Table of density, band gap and mean nearest-neighbour distance for crystals that contain magnesium

GPAW was used with PBEsol+D3(BJ) to calculate the density, band gap and mean nearest-neighbour distance of the 9 crystals that contain magnesium tabulated below. The column giving mean atomic mass is obtained from each formula and is not an outcome of the calculations. Users should expect the PBEsol+D3(BJ) band gaps to be smaller, as a rule, than measured values.

| crystal | structure | mean atomic mass (u) | density (g/cm³) | band gap (eV) | mean nearest-neighbour distance (Å) |
|---|---|---|---|---|---|
| MgAu2 | I4/mmm | 139 | 13.9 | 0.00 | 2.7610 |
| Mg3As2 | P-3m1 | 45 | 3.7 | 0.83 | 2.6324 |
| Mg2SeS | R-3m | 40 | 3.7 | 2.00 | 2.6060 |
| MgSe | zinc blende | 52 | 3.4 | 2.66 | 2.5441 |
| MgZnSe2 | R3m | 62 | 4.4 | 1.69 | 2.4475 |
| MgS | zinc blende | 28 | 2.1 | 3.46 | 2.4236 |
| MgGeP2 | I-42d | 40 | 3.1 | 1.21 | 2.3654 |
| MgS2 | P6_3/mmc | 29 | 2.5 | 0.87 | 2.2402 |
| MgH2 | rutile | 9 | 1.5 | 3.49 | 1.8968 |

On the whole, density and mean atomic mass rise together: where the density is higher, the mean atomic mass tends to be higher as well. The trend does not hold for Mg2SeS and MgSe. Although Mg2SeS has the higher density of the two (3.7 g/cm³ versus 3.4 g/cm³), its mean atomic mass of 40 u is lower than that of MgSe (52 u).

The volume per atom of MgSe is 25.35 Å³, compared with 18.05 Å³ for Mg2SeS. That difference outweighs the heavier atoms of MgSe, which is why MgSe ends up the less dense of the two. At 13.9 g/cm³, the density of MgAu2 is the highest in the table, whereas that of MgH2, at 1.5 g/cm³, is the lowest.